Listed below are the electron affinity, ionisation energy and minimum direct gap of 17 films with (001) faces. All values were calculated with HSE06@PBE using GPAW 26.7.0. Prior to these calculations, the structures had been relaxed with PBE.

| crystal | crystal structure | film | electron affinity (eV) | ionisation energy (eV) | minimum direct gap (eV) |
|---|---|---|---|---|---|
| SrMoO4(001) | I4_1/a | 6.1 Å | 2.7 | 8.316 | 5.659 |
| KI(001) | rock salt | 18.0 Å | 1.6 | 6.408 | 4.787 |
| CdAs(001) | Pbca | 12.2 Å | 4.0 | 4.864 | 0.978 |
| Ge(001) | P4_32_12 | 5.3 Å, H-capped | 3.1 | 5.597 | 2.581 |
| Na3HF2(001) | C2/m | 19.0 Å | 0.7 | 5.441 | 4.726 |
| Bi2Se3(001) | Pnma | 17.1 Å | 4.2 | 5.693 | 1.674 |
| ZnF2(001) | rutile | 4.8 Å | 3.7 | 9.876 | 6.313 |
| AlPO4(001) | P2_1 | 13.5 Å | 2.8 | 9.226 | 6.384 |
| HfSiO4(001) | I4_1/a | 10.5 Å | 2.2 | 8.757 | 6.655 |
| LuTaO4(001) | P2/c | 10.5 Å | 2.5 | 7.840 | 5.351 |
| Al2O3(001) | C2/m | 22.0 Å | 3.3 | 7.915 | 4.624 |
| SnSe2(001) | Fd-3m | 5.5 Å | 4.7 | 6.124 | 1.441 |
| RbF(001) | rock salt | 11.5 Å | 0.7 | 7.431 | 6.769 |
| BaS(001) | rock salt | 19.3 Å | 1.9 | 4.910 | 2.992 |
| SiO2(001) | rutile | 12.1 Å | 3.8 | 8.171 | 4.405 |
| ZnSnO3(001) | C2/m | 7.7 Å | 5.9 | 9.028 | 3.197 |
| GeO2(001) | Pa-3 | 4.8 Å | 6.3 | 8.826 | 2.570 |

Ge(001) and GeO2(001) have nearly the same minimum direct gap (2.581 eV and 2.570 eV), but their electron affinity differs clearly (3.1 eV and 6.3 eV). The electron affinity mostly decreases as the minimum direct gap increases. ZnF2(001) does not follow this tendency. Compared with BaS(001), it has the larger minimum direct gap (6.313 eV against 2.992 eV), but the larger electron affinity (3.7 eV against 1.9 eV). A further exception is found for AlPO4(001) and Na3HF2(001): the minimum direct gap of AlPO4(001) is larger (6.384 eV against 4.726 eV), yet its electron affinity is larger than that of Na3HF2(001) (2.8 eV against 0.7 eV). For the 3 crystals that contain fluorine, the electron affinity averages 1.7 eV. The remaining crystals average 3.5 eV.